**Calculated shortest interatomic distance and width of the top valence band for a set of crystals that contain sulfur**

For 12 crystals that contain sulfur, the shortest interatomic distance and width of the top valence band given below were computed with the unnamed plane-wave code at the PBE level. The mean atomic mass listed in the table is derived from the composition rather than from the calculations.

| crystal | structure | shortest distance (Å) | top valence band width (eV) | mean atomic mass (u) |
|---|---|---|---|---|
| Cs3AuS | Pm-3m | 3.34 | 1.06 | 125.55 |
| K2S | antifluorite | 3.23 | 0.18 | 36.75 |
| TlBiS2 | R-3m | 2.87 | 1.72 | 119.37 |
| Na2S | antifluorite | 2.84 | 0.57 | 26.01 |
| CdS | zinc blende | 2.57 | 2.02 | 72.23 |
| ZnS | wurtzite | 2.36 | 2.03 | 48.72 |
| BeS | rock salt | 2.31 | 3.96 | 20.54 |
| ZnCu2GeS4 | I-4 | 2.29 | 0.86 | 49.17 |
| BaAg2GeS4 | I-42m | 2.25 | 1.29 | 69.24 |
| FeS2 | Pa-3 | 2.20 | 0.36 | 39.99 |
| SiS2 | I-42d | 2.15 | 0.58 | 30.74 |
| CsHS | I4/m | 1.36 | 0.41 | 55.33 |

The present results reveal no clear association between mean atomic mass and width of the top valence band. The largest width of the top valence band in the table, 3.96 eV, belongs to BeS, and the smallest, 0.18 eV, to K2S.